# Electron affinity, band gap and ionisation energy across films with (11-20) faces

For 16 films with (11-20) faces we have calculated the electron affinity, band gap and ionisation energy with LDA, using SIESTA, and the results are collected in the following table. All crystal structures had first been relaxed with PBEsol, and the calculations were then carried out on those structures.

\begin{tabular}{lrrrrr}
\hline
crystal & crystal structure & film & electron affinity (eV) & band gap (eV) & ionisation energy (eV) \\
\hline
InF3(11-20) & R-3c & 5.4 Å & 6.562 & 3.23 & 9.793 \\
Ga4InP5(11-20) & R3m & 5.9 Å & 5.043 & 0.37 & 5.410 \\
MgGeO3(11-20) & R-3 & 7.4 Å & 4.715 & 2.52 & 7.233 \\
GeSe(11-20) & R3m & 15.7 Å & 4.417 & 0.57 & 4.983 \\
InTlS2(11-20) & P6\_3/mmc & 7.7 Å & 4.185 & 1.31 & 5.497 \\
GeSnSeS(11-20) & R3m & 6.0 Å & 4.175 & 0.48 & 4.653 \\
Al2O3(11-20) & R-3 & 9.6 Å & 4.134 & 3.55 & 7.687 \\
GaAlP2(11-20) & P3m1 & 7.7 Å & 4.004 & 1.69 & 5.693 \\
MgCd3Te4(11-20) & R3m & 6.9 Å & 3.648 & 1.81 & 5.454 \\
YCuTe2(11-20) & P3m1 & 4.3 Å & 3.601 & 1.49 & 5.096 \\
GeSn(11-20) & R-3m & 4.3 Å, H-capped & 3.542 & 1.50 & 5.041 \\
Zn5Se2S3(11-20) & R3m & 7.7 Å & 3.450 & 2.67 & 6.125 \\
Pb5Te2S3(11-20) & R-3m & 4.3 Å & 3.418 & 1.38 & 4.800 \\
Zn4CdS5(11-20) & R3m & 3.8 Å & 3.409 & 3.03 & 6.438 \\
Ge3Sn(11-20) & R3m & 4.2 Å, H-capped & 3.311 & 1.66 & 4.971 \\
Na3LiS4(11-20) & P-6m2 & 8.6 Å & 2.982 & 1.19 & 4.177 \\
\hline
\end{tabular}

The table suggests that the band gap generally follows the ionisation energy: crystals whose ionisation energy is higher mostly have a band gap that is larger too. Ga4InP5(11-20) is one case that doesn't fit. Its ionisation energy of 5.410 eV is higher than the 4.800 eV of Pb5Te2S3(11-20). Its band gap of 0.37 eV is smaller than the 1.38 eV of Pb5Te2S3(11-20). The crystals Ga4InP5(11-20) and MgCd3Te4(11-20) have nearly the same ionisation energy, 5.410 eV and 5.454 eV, yet their band gap differs clearly, at 0.37 eV for Ga4InP5(11-20) and 1.81 eV for MgCd3Te4(11-20). In the table, Al2O3(11-20) has the largest band gap and Ga4InP5(11-20) the smallest, with values of 3.55 eV and 0.37 eV respectively.